# Comparing band gaps across crystals that contain bismuth

Below are 8 crystals that contain bismuth. Their band gaps come from calculations with r2SCAN+rVV10 in VASP. The relaxation of the structures was done beforehand, with r2SCAN+D3(BJ). The mean atomic mass is fixed by the formula. The calculations do not change it.

| crystal | mean atomic mass (u) | band gap (eV) |
|---|---|---|
| Bi2Te3 (R3m) | 160.2 | 0.562 |
| GaBiSb2Te6 (R3m) | 128.8 | 0.000 |
| Bi2Te2O (P4/nmm) | 137.8 | 0.607 |
| Bi3SbTe6 (Cm) | 151.4 | 0.553 |
| SiGeBi2Cl2 (Pmm2) | 98.3 | 0.000 |
| Bi2TeSe2 (Cm) | 140.7 | 0.436 |
| Bi2Te3 (R-3m) | 160.2 | 0.662 |
| AlBiSb2Te6 (R3m) | 124.5 | 0.000 |

The 3 crystals that contain antimony have a mean band gap of 0.184 eV. For the rest, the mean is 0.453 eV. There is a trend in the table. Crystals with a higher mean atomic mass tend to have a larger band gap. Compare Bi3SbTe6 with Bi2Te2O. The mean atomic mass is higher for Bi3SbTe6 (151.4 u) than for Bi2Te2O (137.8 u). But the band gap of Bi3SbTe6 (0.553 eV) is smaller than that of Bi2Te2O (0.607 eV).